This brief collects calculated values of density, lattice parameter a and transverse speed of sound for 17 crystals of space group P31m that contain sulfur. All calculations were done with PET-OMat-S in UPET 0.3.1.

| crystal | density (g/cm³) | a (Å) | transverse speed of sound (km/s) |
|---|---|---|---|
| Cd5HgSeS5 | 5.15 | 7.350 | 1.8 |
| Zn3Hg3TeSe3S2 | 6.35 | 7.300 | 1.8 |
| Zn3Si2GeC3S3 | 4.31 | 5.816 | 4.1 |
| CdHg5S6 | 6.73 | 7.343 | 1.5 |
| Hg3SeS2 | 7.30 | 7.460 | 1.4 |
| ZnCd5SeS5 | 4.67 | 7.223 | 2.0 |
| Zn3SiGe2C3S3 | 4.59 | 5.891 | 4.0 |
| Zn6Te3SeS2 | 5.00 | 7.187 | 2.1 |
| Cd6Te3Se2S | 5.33 | 7.800 | 1.6 |
| Cd6TeSe2S3 | 5.05 | 7.522 | 1.7 |
| MgCd5SeS5 | 4.36 | 7.288 | 2.0 |
| Zn6Se5S | 4.92 | 6.960 | 2.4 |
| Cd12Te2SeS9 | 4.87 | 7.436 | 1.8 |
| Mg3Zn3TeSe3S2 | 3.86 | 7.161 | 2.3 |
| Cd6Te3SeS2 | 5.24 | 7.740 | 1.6 |
| Cd6Te2SeS3 | 5.10 | 7.604 | 1.7 |
| Zn3Cd3TeSe3S2 | 5.05 | 7.273 | 2.0 |

Crystals with a larger lattice parameter a tend to have a lower transverse speed of sound. The trend does not hold for Cd6TeSe2S3 and CdHg5S6. Although Cd6TeSe2S3 has a larger lattice parameter a (7.522 Å versus 7.343 Å), its transverse speed of sound is higher, at 1.7 km/s compared with 1.5 km/s. Cd6Te3Se2S and Hg3SeS2 also run against the tendency: Cd6Te3Se2S has the larger lattice parameter a (7.800 Å against 7.460 Å), yet its transverse speed of sound is higher (1.6 km/s against 1.4 km/s). Of the crystals listed, 14 contain selenium. Their mean transverse speed of sound is 1.9 km/s, compared with 3.2 km/s for the others.